# Crystals of the WC type: computed Poisson's ratio, shear modulus and lattice parameter a

The table below lists Poisson's ratio, shear modulus and lattice parameter a for 13 crystals of the WC type, all calculated with PET-OMat-S in UPET.

```
crystal	Poisson's ratio	shear modulus (GPa)	a (Å)
HfV	0.4654	7.89	3.021
WSi	0.3389	77.37	3.097
WN	0.3368	136.79	2.853
CuRh	0.3333	69.26	2.655
WGe	0.3318	78.19	3.120
TaAs	0.2503	100.72	3.417
NbP	0.2390	116.19	3.346
TaP	0.2381	126.62	3.317
ErSc	0.2375	27.25	3.454
TaN	0.2368	217.57	2.960
NbN	0.2273	210.34	2.977
MoP	0.2237	141.99	3.234
WC	0.2156	264.36	2.927
```

- WC comes out on top for shear modulus with 264.36 GPa, while HfV sits at the bottom with 7.89 GPa.
- In most cases a higher Poisson's ratio goes along with a lower shear modulus.
- WN and ErSc are a case where it does not hold. WN has 0.3368 for Poisson's ratio and ErSc has 0.2375, yet the shear modulus of WN is higher, at 136.79 GPa against 27.25 GPa.
- Crystals that contain nitrogen (3 of them) average 188.23 GPa in shear modulus, compared with 100.98 GPa for the remainder.